Below are the lattice parameter c, Poisson's ratio and bulk modulus of 7 crystals of space group Amm2 that contain gold, each obtained from a PET-MAD-S 1.6 calculation in UPET.

```
crystal,c (Å),Poisson's ratio,bulk modulus (GPa)
InAg7Au2Sn2,15.895,0.41,76.7
In2Ag7Au2Sn,15.758,0.40,77.2
InAg9AuBi,18.046,0.39,80.9
Cs4Au4I3Br9,11.285,0.34,15.0
In3Ag7Au2,15.792,0.38,74.4
SrLaAuSi3,14.401,0.27,70.1
BaLaAuSi3,14.619,0.27,68.0
```

A higher bulk modulus mostly goes with a higher Poisson's ratio in this table. InAg9AuBi runs against this: its bulk modulus is higher than that of InAg7Au2Sn2 (80.9 GPa against 76.7 GPa), yet its Poisson's ratio is lower (0.39 against 0.41).